Minimum direct gap and formation energy calculated for crystals that contain hafnium

Calculations with PBEsol in ABINIT 10.8.3 give the minimum direct gap and formation energy of the 8 crystals that contain hafnium listed in the table below. The mean atomic mass in the table is not a result of the calculations. It follows directly from the formula.

```json
[
  {"crystal": "ZrHf2TiO8", "structure": "I-42m", "minimum direct gap (eV)": 3.53, "formation energy (eV/atom)": -3.45, "mean atomic mass (u)": 52.01},
  {"crystal": "Ba3HfTi2O9", "structure": "P4/mmm", "minimum direct gap (eV)": 1.96, "formation energy (eV/atom)": -3.28, "mean atomic mass (u)": 55.35},
  {"crystal": "HfTiAl4O10", "structure": "Amm2", "minimum direct gap (eV)": 3.34, "formation energy (eV/atom)": -3.16, "mean atomic mass (u)": 30.89},
  {"crystal": "HfSi2GeO8", "structure": "Imm2", "minimum direct gap (eV)": 2.68, "formation energy (eV/atom)": -2.60, "mean atomic mass (u)": 36.27},
  {"crystal": "HfSi2SnO8", "structure": "Immm", "minimum direct gap (eV)": 2.52, "formation energy (eV/atom)": -2.56, "mean atomic mass (u)": 40.11},
  {"crystal": "HfTiSn2O6", "structure": "Fm-3m", "minimum direct gap (eV)": 1.73, "formation energy (eV/atom)": -2.38, "mean atomic mass (u)": 55.98},
  {"crystal": "HfTiGe2O8", "structure": "I-42m", "minimum direct gap (eV)": 1.72, "formation energy (eV/atom)": -2.37, "mean atomic mass (u)": 41.63},
  {"crystal": "ZrHfSe4", "structure": "Pc", "minimum direct gap (eV)": 0.68, "formation energy (eV/atom)": -1.25, "mean atomic mass (u)": 97.60}
]
```

The highest formation energy in the table belongs to ZrHfSe4 (-1.25 eV/atom), the lowest to ZrHf2TiO8 (-3.45 eV/atom). On the whole, the minimum direct gap is smaller where the formation energy is higher. This is a tendency, not a strict law. The tendency does not hold for HfSi2GeO8 and Ba3HfTi2O9. Here the crystal with the higher formation energy, HfSi2GeO8 (-2.60 eV/atom against -3.28 eV/atom), has the larger minimum direct gap: 2.68 eV against 1.96 eV.